## A table of formation energy, density and volume per atom for crystals of space group R-3m

For 11 crystals of space group R-3m, the formation energy, density and volume per atom were calculated with r2SCAN using the unnamed plane-wave code, and the results are given below. The mean atomic mass is taken from the formula, so it is not an output of the calculations.

| crystal | formation energy (eV/atom) | density (g/cm³) | mean atomic mass (u) | volume per atom (Å³) |
|---|---|---|---|---|
| InSb | -0.05 | 6.965 | 118.29 | 28.20 |
| Cd2BiCl | -0.33 | 6.931 | 117.31 | 28.11 |
| Zr2AlRh4Pb | -0.82 | 10.229 | 103.53 | 16.81 |
| Ta5W3C8 | -0.38 | 14.890 | 97.02 | 10.82 |
| LaHfN2 | -1.78 | 10.022 | 86.35 | 14.31 |
| Zr2AlN | -1.16 | 5.647 | 55.86 | 16.43 |
| NiAgO2 | -0.80 | 7.285 | 49.64 | 11.32 |
| MgAl2As2 | -0.48 | 3.539 | 45.62 | 21.41 |
| TiV2C2 | -0.79 | 5.461 | 34.75 | 10.57 |
| Mg4Cu3O7 | -1.91 | 5.122 | 28.56 | 9.26 |
| VSiO2 | -1.82 | 4.795 | 27.76 | 9.61 |

The density of Ta5W3C8, 14.890 g/cm³, is the highest value in the table, and that of MgAl2As2, 3.539 g/cm³, is the lowest. Crystals with a higher density mostly have a higher mean atomic mass as well. Ta5W3C8 goes against this tendency: its density is higher than that of InSb (14.890 g/cm³ against 6.965 g/cm³), yet its mean atomic mass is lower (97.02 u against 118.29 u). Density is the mean atomic mass divided by the volume per atom. For InSb the volume per atom is 28.20 Å³, against 10.82 Å³ for Ta5W3C8, and this outweighs the heavier atoms of InSb, which is therefore the less dense crystal. LaHfN2 and Cd2BiCl form another exception: LaHfN2 has the higher density (10.022 g/cm³ against 6.931 g/cm³), but its mean atomic mass of 86.35 u is lower than the 117.31 u of Cd2BiCl. Compared with LaHfN2, the crystal Cd2BiCl has heavier atoms but still the lower density. Its larger volume per atom, 28.11 Å³ against 14.31 Å³, accounts for this.